**Calculated Debye temperature, Poisson's ratio, band gap and shear modulus of crystals of three elements**

The table below lists the Debye temperature, Poisson's ratio, band gap and shear modulus of 9 crystals of three elements, which we calculate with r2SCAN in VASP 6.6.1.

```
crystal                    elastic Debye temperature (K)  Poisson's ratio  band gap (eV)  shear modulus (GPa)
Zr2BC (P4/mmm)                                     617.3             0.24            0.0                124.2
In3SbAs2 (P3m1)                                    228.2             0.29            0.0                 25.7
InNiSb (half-Heusler)                              262.9             0.33            0.0                 37.3
Ga4SbAs3 (P6_3mc)                                  322.3             0.24            0.5                 42.8
Cd2TeS (I-42d)                                     184.5             0.36            1.2                 15.6
Mg3Hg2S5 (I-4m2)                                   236.5             0.36            1.4                 18.2
Al3GaP4 (Pm)                                       522.5             0.26            2.0                 52.0
MgZrN2 (P3m1)                                      570.8             0.32            2.6                 75.0
CaTlF3 (cubic perovskite)                          278.0             0.30            4.9                 26.9
```

In most cases, a crystal with a higher shear modulus has a lower Poisson's ratio. Compared with In3SbAs2, InNiSb has a higher shear modulus, 37.3 GPa against 25.7 GPa, but a Poisson's ratio that is higher, 0.33 against 0.29.